The table lists maximum atomic spin moment and gap between filled and empty levels for 7 point defects in crystals that contain boron, calculated with PBE in GPAW 26.7.0.

```
crystal    crystal structure                                      defect  max. spin moment of an atom (μB)  gap between filled and empty levels (eV)
BP                         –          B vacancy, sheet, cell of 31 atoms                             0.111                                     0.000
AlB2P3                Cmc2_1                 B vacancy, cell of 71 atoms                             0.135                                     0.000
B6PN5                     Cm                   O-doped, cell of 36 atoms                             0.077                                     0.000
Na3BN2                P2_1/c  Na vacancy (4-fold site), cell of 23 atoms                             0.066                                     0.000
BPO4                     I-4                  Sn-doped, cell of 30 atoms                             0.097                                     0.018
Sr2MgB2O6               C2/m                                    16.7% Ge                             0.176                                     0.357
BN                  wurtzite            H interstitial, cell of 37 atoms                             0.153                                     1.103
```

Crystals with a larger maximum atomic spin moment mostly have a larger gap between filled and empty levels as well. Compare the B vacancy in AlB2P3 and Sn-doped BPO4: maximum atomic spin moment 0.135 μB against 0.097 μB, gap between filled and empty levels 0.000 eV against 0.018 eV. Here the larger maximum atomic spin moment comes with a gap between filled and empty levels that is smaller. Maximum atomic spin moment: maximum 0.176 μB (Sr2MgB2O6 with 16.7% Ge), minimum 0.066 μB (the Na vacancy in Na3BN2).